The table below lists the densities of 15 crystals of space group P4/mmm, which we calculate with PBE+D3(BJ) in the unnamed plane-wave code. We take the mean atomic mass from the formula, not from the calculations.

```
crystal	mean atomic mass (u)	density (g/cm³)
Sr2Si4Bi	70.9	4.40
W2N	127.2	17.35
InAs4	82.9	5.75
RbSi2	47.2	2.14
SnTe	123.2	7.30
Ta4O	148.0	16.11
KGe2	61.5	2.83
NaBi	116.0	7.09
TiAl	37.4	4.00
RbSr2Si4	53.3	2.93
CS2	25.4	3.25
AlSe4	68.6	4.99
In3As	104.8	7.14
CuAu	130.3	15.09
Br	79.9	4.42
```

Crystals with a higher density mostly have a higher mean atomic mass as well. One departure is seen for TiAl, whose density of 4.00 g/cm³ is higher than the 2.83 g/cm³ of KGe2, while its mean atomic mass of 37.4 u is lower than the 61.5 u of KGe2. Although KGe2 has the heavier atoms, it has the lower density. Its volume per atom of 36.0 Å³, against 15.5 Å³ for TiAl, more than makes up for the extra mass.